## Crystals that contain nickel: calculated shear modulus, volume per atom and Poisson's ratio

This table contains 15 crystals that contain nickel. Their shear modulus, volume per atom and Poisson's ratio were computed in UPET 0.3.1 with PET-OMat-S.

| crystal | shear modulus (GPa) | volume per atom (Å³) | Poisson's ratio |
|---|---|---|---|
| Ta3NbNi8 (P3m1) | 77.24 | 12.887 | 0.3389 |
| Fe2CoNi (Cmcm) | 60.50 | 11.440 | 0.3484 |
| Zn4Ni3Cu (I4/mmm) | 55.38 | 12.226 | 0.3250 |
| MnNi3Pt4 (P4mm) | 75.56 | 13.666 | 0.3123 |
| Ni3RuSi4 (Pm) | 89.53 | 12.543 | 0.2854 |
| Hf2CoNiSi2 (R3m) | 74.10 | 16.059 | 0.2904 |
| Ni2Cu3PtIr3 (P31m) | 94.37 | 13.178 | 0.3098 |
| NiCuRu2 (Pmmm) | 79.98 | 12.652 | 0.3420 |
| HfNiSi (half-Heusler) | 94.28 | 15.999 | 0.2533 |
| Co2Ni3Pd (P3m1) | 89.37 | 11.696 | 0.2927 |
| MgCdNi4O8 (I-4m2) | 50.01 | 10.904 | 0.3287 |
| Mg2ZnCd2Ni (F222) | 20.91 | 18.372 | 0.3483 |
| Co2NiRuSi8 (P4/mmm) | 55.75 | 13.615 | 0.3458 |
| In4NiAg6Au (Cm) | 17.90 | 18.770 | 0.3936 |
| Co9Ni2Pt (P4/mmm) | 97.63 | 11.283 | 0.2394 |

Crystals with a higher shear modulus tend to have a lower Poisson's ratio. An exception is found in Fe2CoNi and MgCdNi4O8: the shear modulus of Fe2CoNi is higher (60.50 GPa against 50.01 GPa), yet its Poisson's ratio is higher (0.3484 against 0.3287). A further exception is found for NiCuRu2 and Zn4Ni3Cu: the shear modulus of NiCuRu2 is higher (79.98 GPa against 55.38 GPa), yet its Poisson's ratio is higher (0.3420 against 0.3250). The mean Poisson's ratio is 0.2872 for the 3 crystals that contain platinum and 0.3244 for all others. For In4NiAg6Au a Poisson's ratio of 0.3936 was obtained, the highest in the set, and for Co9Ni2Pt one of 0.2394, the lowest.

Some of these crystals exist only on paper, and calculations of this kind do not show whether all of them can be made.